# Films that contain hydrogen: ionisation energy and minimum direct gap

Calculations with r2SCAN in the unnamed plane-wave code provided the ionisation energy and minimum direct gap for the 11 films that contain hydrogen in the following table.

| crystal | crystal structure | film | ionisation energy (eV) | minimum direct gap (eV) |
|---|---|---|---|---|
| Li4HN(001) | I4_1/a | 7.4 Å | 2.435 | 1.458 |
| LaHS(100) | P4/nmm | 16.3 Å | 3.873 | 0.863 |
| RbGaSbH(11-20) | P3m1 | 8.7 Å | 4.255 | 1.906 |
| NaHO(010) | P2_1/m | 10.1 Å | 4.425 | 3.388 |
| LiH(110) | rock salt | 11.4 Å | 4.603 | 3.694 |
| Si3SnH(100) | – | 13 Å, H-capped, H at the surface | 4.761 | 1.116 |
| Li2HCl(10-10) | R-3m | 3.8 Å | 5.745 | 4.038 |
| Cs2PtH3F3(110) | Fmm2 | 12.4 Å | 5.748 | 2.977 |
| Li2HIO(001) | Pnma | 6.5 Å | 6.199 | 4.535 |
| InHO2(100) | Pmn2_1 | 11.7 Å | 6.531 | 2.164 |
| RbBH4(001) | – | 10 Å, H at the surface | 6.860 | 6.378 |

Where the minimum direct gap is larger, the ionisation energy is in most cases higher too. One case against the tendency: LiH(110), with a larger minimum direct gap than InHO2(100) (3.694 eV against 2.164 eV), has an ionisation energy of 4.603 eV, which is lower than the 6.531 eV of InHO2(100).

A further exception is found for RbGaSbH(11-20) and Si3SnH(100): RbGaSbH(11-20) has the larger minimum direct gap (1.906 eV against 1.116 eV), yet its ionisation energy is lower, at 4.255 eV compared with 4.761 eV for Si3SnH(100). At 6.860 eV, the ionisation energy of RbBH4(001) is the highest in the table, while Li4HN(001) has the lowest, 2.435 eV.